Calculated minimum direct gaps for crystals that contain copper

The table lists minimum direct gaps for 10 crystals that contain copper, calculated with WC in GPAW. Before these runs, each structure was relaxed with PBEsol. The mean atomic mass is fixed by the formula and is not a result of the runs.

| crystal | mean atomic mass (u) | minimum direct gap (eV) |
|---|---|---|
| LiTa2CuO6 (R3) | 52.8 | 1.14 |
| InCuO2 (P6_3/mmc) | 52.6 | 0.71 |
| CdCu2SiTe4 (I-42m) | 97.2 | 0.32 |
| Ti2GaCuS6 (R3) | 42.1 | 0.39 |
| InCuO2 (R-3m) | 52.6 | 0.71 |
| AlCuO2 (P6_3/mmc) | 30.6 | 2.52 |
| CuAuO (Cmme) | 92.2 | 0.19 |
| Ti2GaCuO6 (R3) | 32.5 | 1.03 |
| ScAlCu2O4 (C2/m) | 32.9 | 2.06 |
| NbCu3S4 (P-43m) | 51.5 | 2.08 |

Crystals with a larger minimum direct gap mostly have a lower mean atomic mass, with some exceptions. LiTa2CuO6 and Ti2GaCuS6 go against this: LiTa2CuO6 has the larger minimum direct gap (1.14 eV against 0.39 eV) but the higher mean atomic mass (52.8 u against 42.1 u). NbCu3S4 is another exception: its minimum direct gap is larger than that of Ti2GaCuO6 (2.08 eV against 1.03 eV), yet its mean atomic mass is higher (51.5 u against 32.5 u). The largest minimum direct gap belongs to AlCuO2 (2.52 eV), the smallest minimum direct gap to CuAuO (0.19 eV).